Calculated degree of spin polarisation near the Fermi level, Debye temperature, maximum atomic spin moment and density of states near the Fermi level for crystals of two elements

For 6 crystals of two elements, we calculated the degree of spin polarisation near the Fermi level, Debye temperature, maximum atomic spin moment and density of states near the Fermi level with PBE, using VASP, and collect the results here.

<table>
<tr><th>crystal</th><th>structure</th><th>degree of spin polarisation (%)</th><th>elastic Debye temperature (K)</th><th>max. spin moment of an atom (μB)</th><th>DOS within 0.2 eV of the Fermi level (states/eV per atom)</th></tr>
<tr><td>Co3Mo</td><td>Cu3Au type</td><td>10.9</td><td>557</td><td>0.3</td><td>0.771</td></tr>
<tr><td>NiO</td><td>rock salt</td><td>8.4</td><td>441</td><td>1.4</td><td>0.562</td></tr>
<tr><td>CoCu</td><td>P4/nmm</td><td>63.7</td><td>412</td><td>1.6</td><td>0.840</td></tr>
<tr><td>PrTl3</td><td>Cu3Au type</td><td>54.3</td><td>155</td><td>2.2</td><td>1.472</td></tr>
<tr><td>MnRu</td><td>CsCl type</td><td>66.7</td><td>463</td><td>3.0</td><td>0.622</td></tr>
<tr><td>MnRh</td><td>CsCl type</td><td>80.2</td><td>414</td><td>3.5</td><td>0.801</td></tr>
</table>

The highest Debye temperature in the table belongs to Co3Mo (557 K), the lowest to PrTl3 (155 K). Crystals with a higher Debye temperature tend to have a lower density of states near the Fermi level. Co3Mo runs against this trend: its Debye temperature is higher than that of NiO (557 K against 441 K), yet its density of states near the Fermi level, at 0.771 states/eV per atom, is higher than the 0.562 states/eV per atom of NiO.